## Films with (11-20) faces: ionisation energy, minimum direct gap and electron affinity

For 11 films with (11-20) faces, the table gives the ionisation energy, minimum direct gap and electron affinity as calculated in VASP 6.6.1 at the LAK level. Before the calculations, each structure was relaxed using r2SCAN.

```json
[
  {"crystal": "GaAlN2(11-20)", "crystal structure": "R3m", "film": "9.4 Å", "ionisation energy (eV)": 5.87, "minimum direct gap (eV)": 2.697, "electron affinity (eV)": 3.3},
  {"crystal": "NaInSe2(11-20)", "crystal structure": "R-3m", "film": "7.9 Å", "ionisation energy (eV)": 5.75, "minimum direct gap (eV)": 2.519, "electron affinity (eV)": 3.2},
  {"crystal": "Al2GaIn2P5(11-20)", "crystal structure": "R3m", "film": "8.0 Å", "ionisation energy (eV)": 5.86, "minimum direct gap (eV)": 2.186, "electron affinity (eV)": 3.9},
  {"crystal": "GaInAs2(11-20)", "crystal structure": "P3m1", "film": "8.3 Å", "ionisation energy (eV)": 5.39, "minimum direct gap (eV)": 1.704, "electron affinity (eV)": 3.7},
  {"crystal": "ZnHgSe2(11-20)", "crystal structure": "P3m1", "film": "8.3 Å", "ionisation energy (eV)": 5.91, "minimum direct gap (eV)": 1.695, "electron affinity (eV)": 4.2},
  {"crystal": "MgCdS2(11-20)", "crystal structure": "R-3m", "film": "15.2 Å", "ionisation energy (eV)": 5.43, "minimum direct gap (eV)": 1.477, "electron affinity (eV)": 4.0},
  {"crystal": "AlIn2Sb3(11-20)", "crystal structure": "P3m1", "film": "9.1 Å", "ionisation energy (eV)": 4.85, "minimum direct gap (eV)": 1.391, "electron affinity (eV)": 3.7},
  {"crystal": "MgBe2As2(11-20)", "crystal structure": "P-3m1", "film": "11.3 Å", "ionisation energy (eV)": 4.71, "minimum direct gap (eV)": 1.298, "electron affinity (eV)": 3.5},
  {"crystal": "AlSb(11-20)", "crystal structure": "wurtzite", "film": "6.5 Å", "ionisation energy (eV)": 5.23, "minimum direct gap (eV)": 1.254, "electron affinity (eV)": 4.3},
  {"crystal": "Al3GaBiAs3(11-20)", "crystal structure": "R3m", "film": "10.3 Å", "ionisation energy (eV)": 4.78, "minimum direct gap (eV)": 1.177, "electron affinity (eV)": 4.0},
  {"crystal": "SrGaSiH(11-20)", "crystal structure": "P3m1", "film": "8.3 Å", "ionisation energy (eV)": 4.08, "minimum direct gap (eV)": 0.989, "electron affinity (eV)": 3.3}
]
```

The ionisation energy is highest for ZnHgSe2(11-20), at 5.91 eV, and lowest for SrGaSiH(11-20), at 4.08 eV. Crystals with a higher ionisation energy mostly have a larger minimum direct gap as well. The tendency does not hold for ZnHgSe2(11-20) and NaInSe2(11-20). Although ZnHgSe2(11-20) has a higher ionisation energy (5.91 eV against 5.75 eV), its minimum direct gap of 1.695 eV is smaller than the 2.519 eV of NaInSe2(11-20).